Crystals with the zinc-blende structure that contain platinum, calculated density and lattice parameter a

Density and lattice parameter a were calculated for 8 crystals with the zinc-blende structure that contain platinum with PBE in VASP and are collected below. Mean atomic mass: taken from the formula, not computed.

```
crystal  density (g/cm³)  mean atomic mass (u)  a (Å)
FePt               11.08                   125   5.32
BePt               10.59                   102   5.04
PtAs               10.07                   135   5.63
PtGe               10.06                   134   5.61
PtSe                9.84                   137   5.70
PtTe                9.79                   161   6.03
PtSb                9.74                   158   6.00
CsPt                5.60                   164   7.30
```

The largest lattice parameter a belongs to CsPt (7.30 Å) and the smallest to BePt (5.04 Å). The order of the crystals is the same whether sorted by lattice parameter a or by mean atomic mass.

Expect densities slightly below measured values, since PBE usually gives slightly larger volumes.